**Crystals of space group Fmmm and their density and volume per atom**

We calculated the density and volume per atom of 10 crystals of space group Fmmm with r2SCAN, using the unnamed code, and collected the results in the table. The formula alone determines the mean atomic mass, so that column is not a result of the calculations.

```
crystal  mean atomic mass (u)  density (g/cm³)  volume per atom (Å³)
Os                     190.23             19.9                  15.9
Re                     186.21             19.6                  15.8
Hf                     178.49             12.2                  24.3
Rh                     102.91             11.8                  14.5
Cu                      63.55              8.8                  12.0
V                       50.94              6.2                  13.7
ZrB2                    37.61              5.0                  12.5
Y                       88.91              4.4                  33.8
Al                      26.98              2.5                  17.7
Mg                      24.30              1.7                  24.0
```

The largest volume per atom in the table belongs to Y (33.8 Å³), the smallest to Cu (12.0 Å³). The volume per atom does not follow the density in any clear way here. Mean atomic mass divided by volume per atom gives the density. Taking u and Å³ as units, the ratio times 1.6605 is the density in g/cm³.